### Calculated defect formation energy, maximum shift of a host atom and density of states near the Fermi level of silicon vacancies

Below are defect formation energy, maximum shift of a host atom and density of states near the Fermi level of 8 silicon vacancies. All values were calculated with r2SCAN in the unnamed code.

```
crystal,crystal structure,defect,defect formation energy (eV),max. shift of a host atom (Å),DOS within 0.4 eV of the Fermi level (states/eV per atom)
Pt2SiGe,P2_1/m,"Si vacancy, cell of 31 atoms",1.17,0.15,0.244
NiPdSi2,Pmn2_1,"Si vacancy (site 1 of 2), cell of 31 atoms",1.12,0.18,0.257
TiWSi3C5,P3m1,"Si vacancy (site 3 of 3), cell of 39 atoms",4.96,0.27,0.268
TaSi2,P6_222,"Si vacancy, cell of 26 atoms",1.47,0.11,0.278
TiNbSi4,F222,"Si vacancy (10-fold site), cell of 35 atoms",2.33,0.12,0.331
ThSi,P6_3/mmc,"Si vacancy, cell of 31 atoms",1.99,0.09,0.403
LaSi2,I4_1/amd,"Si vacancy, cell of 29 atoms",-0.76,0.09,0.408
HfReSi,P-62m,"Si vacancy (9-fold site), cell of 26 atoms",4.38,0.05,0.408
```

The Si vacancy in TiWSi3C5 has the highest defect formation energy in the table, 4.96 eV, and the Si vacancy in LaSi2 the lowest, −0.76 eV. In this table the defect formation energy and the density of states near the Fermi level show no clear relation. The defects are neutral. Their energies refer to atoms exchanged with the pure elements.